We calculated the mean nearest-neighbour distance and density of 14 crystals that contain oxygen with CHGNet 0.3.0, using the chgnet package, and collected the results in the table below. We list the mean atomic mass for reference. It is taken from the formula rather than computed.

| crystal | structure | mean nearest-neighbour distance (Å) | density (g/cm³) | mean atomic mass (u) |
|---|---|---|---|---|
| LaYO3 | P3m1 | 2.357 | 5.996 | 55.16 |
| NaInO | P4/mmm | 2.306 | 4.808 | 51.27 |
| CdCoO2 | P4/mmm | 2.271 | 7.132 | 50.84 |
| Sr2ScTaO6 | P4/mmm | 2.152 | 6.048 | 49.71 |
| HfO2 | Pbca | 2.102 | 9.958 | 70.16 |
| Na2TiNiO4 | P2/m | 2.101 | 4.163 | 27.07 |
| MnIn2FeO6 | P-6m2 | 2.029 | 5.899 | 43.64 |
| Li3Fe3TeO8 | R-3m | 2.025 | 4.507 | 29.60 |
| FeSbO4 | I-4m2 | 2.006 | 5.136 | 40.27 |
| Zr3TiO8 | I-42m | 2.003 | 5.428 | 37.46 |
| HfGe3O8 | C2/m | 1.928 | 6.930 | 43.70 |
| Ta3VN4O4 | Cm | 1.896 | 7.396 | 59.48 |
| BiAsO4 | Cmcm | 1.824 | 5.931 | 57.98 |
| MgV2O6 | C2/m | 1.765 | 2.954 | 24.69 |

For the density, the range runs from 2.954 g/cm³ for MgV2O6 up to 9.958 g/cm³ for HfO2. As a rule of thumb for this table, the higher the density, the higher the mean atomic mass, although the trend is not strict.

For CdCoO2 against BiAsO4 it works the other way: the higher density belongs to CdCoO2 (7.132 g/cm³ against 5.931 g/cm³), but the mean atomic mass of CdCoO2 is lower (50.84 u against 57.98 u). The lower density of BiAsO4 comes from the space its atoms take up. Its volume per atom is 16.2 Å³, against 11.8 Å³ for CdCoO2, which more than offsets the heavier atoms. MnIn2FeO6 is another exception: its density is higher than that of NaInO (5.899 g/cm³ against 4.808 g/cm³), yet its mean atomic mass is lower (43.64 u against 51.27 u). Why is NaInO less dense than MnIn2FeO6 when its atoms are heavier? Each atom in NaInO has 17.7 Å³ to itself, against 12.3 Å³ in MnIn2FeO6, and that larger volume wins out.